Calculated volume per atom and density for 13 crystals that contain selenium (SevenNet-l3i5+D3(BJ), SevenNet 0.13.0). The mean atomic mass is not a calculated result but follows from the formula.

| crystal | structure | volume per atom (Å³) | mean atomic mass (u) | density (g/cm³) |
|---|---|---|---|---|
| MgCdSe2 | P3m1 | 27.36 | 73.7 | 4.47 |
| Mg5TeSe3S | Imm2 | 26.34 | 51.8 | 3.27 |
| Bi2Sb2Te5Se | Cm | 31.78 | 137.8 | 7.20 |
| BiAsTeSe2 | R3m | 26.31 | 113.9 | 7.19 |
| MgCd2Te2Se | P3m1 | 31.96 | 97.2 | 5.05 |
| Mg4Se3S | Pm-3m | 19.30 | 45.8 | 3.94 |
| Zn3Cd2Se5 | R3m | 25.04 | 81.6 | 5.41 |
| Zn2Al2Se5 | P-3m1 | 22.20 | 64.4 | 4.82 |
| SeCO | R3m | 26.55 | 35.7 | 2.23 |
| SnSeS | Pm | 24.46 | 76.6 | 5.20 |
| Sn3Se4S2 | Cm | 25.05 | 81.8 | 5.42 |
| HfSeS | C2/m | 23.09 | 96.5 | 6.94 |
| WSeS | P6_3mc | 18.39 | 98.3 | 8.88 |

Range of density: from 2.23 g/cm³ for SeCO up to 8.88 g/cm³ for WSeS. Most crystals with a higher density have a higher mean atomic mass too, but the trend is not strict. The trend fails for Zn3Cd2Se5 and MgCd2Te2Se. Although the density of Zn3Cd2Se5 is higher (5.41 g/cm³, against 5.05 g/cm³), its mean atomic mass is lower, at 81.6 u against 97.2 u. Why MgCd2Te2Se is less dense than Zn3Cd2Se5 despite its heavier atoms: each atom takes up more space (31.96 Å³ against 25.04 Å³). Since density is mass over volume per atom, that accounts for it. For the 4 entries that contain magnesium, the mean density comes to 4.18 g/cm³, against 5.92 g/cm³ for the others.